# Calculated Fermi velocity and Young's modulus for a set of crystals that contain lithium

For 8 crystals that contain lithium, the Fermi velocity and Young's modulus listed in the table are results of calculations carried out with VASP at the PBEsol level.

| crystal | structure | mean Fermi velocity (×10⁵ m/s) | Young's modulus (GPa) |
|---|---|---|---|
| NaLi3 | Fm-3m | 8.2 | 10.27 |
| Li2CdAg | F-43m | 9.3 | 34.75 |
| LiMgSn | half-Heusler | 8.4 | 38.31 |
| Li3In | Fm-3m | 8.5 | 39.48 |
| Li2InNi | F-43m | 6.9 | 76.72 |
| LiGa2Ir | Heusler | 8.2 | 118.10 |
| LiMgRhSn | F-43m | 7.8 | 122.99 |
| LiPt3 | Cu3Au type | 5.1 | 255.18 |

The data suggest that the Fermi velocity is generally lower in crystals whose Young's modulus is higher. One pair that goes against it is Li3In and NaLi3. Although Li3In has the higher Young's modulus, 39.48 GPa compared with 10.27 GPa, its Fermi velocity of 8.5 ×10⁵ m/s is higher than the 8.2 ×10⁵ m/s of NaLi3. At one end of the range of Young's moduli stands LiPt3 with 255.18 GPa, at the other NaLi3 with 10.27 GPa.